# Table of lattice thermal conductivity at 300 K, maximum zone-centre phonon frequency without LO shift, band gap and Poisson's ratio for crystals that contain magnesium

The table below holds lattice thermal conductivity at 300 K, maximum zone-centre phonon frequency without LO shift, band gap and Poisson's ratio for 6 crystals that contain magnesium. All values were calculated with PBEsol using VASP 6.6.1.

| crystal | structure | lattice thermal conductivity at 300 K (W/(m K)) | max. phonon at Γ, no LO shift (cm⁻¹) | band gap (eV) | Poisson's ratio |
|---|---|---|---|---|---|
| MgTe | R3m | 7.7 | 269.9 | 2.37 | 0.36 |
| MgAl2Se4 | I-42m | 9.6 | 411.5 | 2.01 | 0.30 |
| Mg2Cd2TeS3 | R3m | 3.9 | 359.4 | 0.27 | 0.36 |
| MgGa2O4 | spinel | 21.2 | 679.0 | 3.26 | 0.31 |
| MgAl2Se4 | spinel | 6.9 | 367.8 | 1.69 | 0.32 |
| MgCdHgTe3 | P3m1 | 1.9 | 250.8 | 0.29 | 0.35 |

Crystals with a higher lattice thermal conductivity at 300 K mostly have a higher maximum zone-centre phonon frequency without LO shift as well. MgTe vs Mg2Cd2TeS3: the lattice thermal conductivity at 300 K of MgTe is higher (7.7 W/(m K) vs 3.9 W/(m K)), its maximum zone-centre phonon frequency without LO shift lower (269.9 cm⁻¹ vs 359.4 cm⁻¹). Contrary to the trend. Mean maximum zone-centre phonon frequency without LO shift: 293.4 cm⁻¹ for the 3 crystals that contain tellurium, 486.1 cm⁻¹ for the others. Range of maximum zone-centre phonon frequency without LO shift: from 250.8 cm⁻¹ for MgCdHgTe3 to 679.0 cm⁻¹ for MgGa2O4.

Band gaps calculated with PBEsol are usually smaller than measured ones.